Using the unnamed code with r2SCAN, we calculated the mean nearest-neighbour distance, Debye temperature, Young's modulus and effective hole mass for 15 crystals that contain aluminium. The table shows what came out.

| crystal | mean nearest-neighbour distance (Å) | elastic Debye temperature (K) | Young's modulus (GPa) | hole mass (mₑ) |
|---|---|---|---|---|
| AlGaHgSe2 (C2/m) | 2.70 | 152.0 | 27 | 0.522 |
| Al2GaInSb4 (P-4m2) | 2.69 | 260.9 | 75 | 0.128 |
| AlIn3Sb3As (R3m) | 2.65 | 232.1 | 66 | 0.314 |
| Al2BiAs (P-4m2) | 2.56 | 282.1 | 85 | 0.129 |
| AlAs (zinc blende) | 2.46 | 406.1 | 113 | 0.266 |
| AlInP2 (I-42d) | 2.42 | 395.8 | 108 | 0.291 |
| Al3As2P (Imm2) | 2.40 | 446.8 | 118 | 0.301 |
| Al2AsP (P-4m2) | 2.40 | 471.1 | 121 | 0.318 |
| GaAlP2 (P3m1) | 2.36 | 491.2 | 133 | 0.344 |
| Y2AlN3 (Immm) | 2.23 | 602.8 | 246 | 0.442 |
| Sc4AlN5 (Immm) | 2.18 | 925.6 | 396 | 0.383 |
| Sc2AlN3 (Immm) | 2.13 | 936.4 | 394 | 0.418 |
| AlGa2In3N6 (P31m) | 1.97 | 493.9 | 199 | 0.344 |
| MgAlInO4 (R3m) | 1.94 | 578.2 | 194 | 2.549 |
| GaAlN2 (P3m1) | 1.91 | 757.0 | 306 | 0.637 |

The Young's modulus and the Debye temperature mostly rise together here. The tendency does not hold everywhere. Compare Sc4AlN5 and Sc2AlN3: the Young's modulus is 396 GPa for Sc4AlN5 and 394 GPa for Sc2AlN3, while the Debye temperature is 925.6 K for Sc4AlN5 and 936.4 K for Sc2AlN3, so the Debye temperature of Sc4AlN5 is lower.